Below are calculated values of transverse speed of sound, formation energy and minimum direct gap for 11 crystals that contain oxygen. All calculations used BEEF-vdW in VASP 6.6.1.

| crystal | structure | transverse speed of sound (km/s) | formation energy (eV/atom) | minimum direct gap (eV) |
|---|---|---|---|---|
| Sr2NbAlO6 | Fm-3m | 4.4 | −3.0914 | 3.03 |
| Ca2NbAlO6 | Fm-3m | 4.9 | −3.0396 | 3.04 |
| Sr2SiO4 | I4/mmm | 3.9 | −2.8596 | 4.65 |
| YGaO3 | cubic perovskite | 4.1 | −2.4790 | 3.46 |
| LuGaO3 | cubic perovskite | 3.4 | −2.3388 | 3.89 |
| ScAuO2 | R-3m | 2.3 | −2.2846 | 2.23 |
| NbAlPb2O6 | Fm-3m | 3.2 | −2.2164 | 2.89 |
| Sr2PbO4 | I4/mmm | 2.8 | −2.0610 | 1.51 |
| Sr2Sb2S3O2 | C2/m | 2.1 | −1.6407 | 1.30 |
| BaBiAsO6 | P312 | 2.5 | −1.5922 | 1.62 |
| CaBiAsO6 | P312 | 2.9 | −1.5733 | 1.68 |

Ca2NbAlO6 has the highest transverse speed of sound in the table, 4.9 km/s, and Sr2Sb2S3O2 the lowest, 2.1 km/s. As a rule, the formation energy is lower for the crystals whose transverse speed of sound is higher.

The tendency does not hold for CaBiAsO6 and ScAuO2. Although CaBiAsO6 has the higher transverse speed of sound, 2.9 km/s against 2.3 km/s, its formation energy of −1.5733 eV/atom is higher than the −2.2846 eV/atom of ScAuO2. Mean transverse speed of sound: 4.2 km/s for the 3 crystals that contain niobium, 3.0 km/s for the rest.